**Calculated formation energy and density for crystals that contain boron**

I calculated the formation energy and density of 11 crystals that contain boron with PET-OMAD-S in UPET 0.3.1, and the table below lists the results.

```
crystal     structure  formation energy (eV/atom)  density (g/cm³)
RuB2         P6_3/mmc                       -0.30              7.7
GaBAs2          P-4m2                        0.01              5.4
Ga5BAs6          Pmm2                       -0.20              5.3
InBP2           P-4m2                        0.03              4.4
B2AsP              Cm                       -0.21              4.2
GaB5P6             Cm                       -0.31              3.4
AlB5As2N4          Cm                       -0.40              3.3
B3P2N          Cmc2_1                       -0.49              3.2
Al3B3As2N4         Cm                       -0.41              3.2
B4P3N           P-43m                       -0.35              3.1
ScBN2              Cm                       -1.09              3.1
```

Where the density is higher, the formation energy tends to be higher too, with some exceptions. RuB2 does not fit this: its density is higher than that of InBP2 (7.7 g/cm³ against 4.4 g/cm³), yet its formation energy is lower (-0.30 eV/atom against 0.03 eV/atom). The formation energy ranges from -1.09 eV/atom for ScBN2 to 0.03 eV/atom for InBP2. Averaged over the 5 crystals that contain nitrogen, the formation energy is -0.55 eV/atom. For the rest it is -0.16 eV/atom.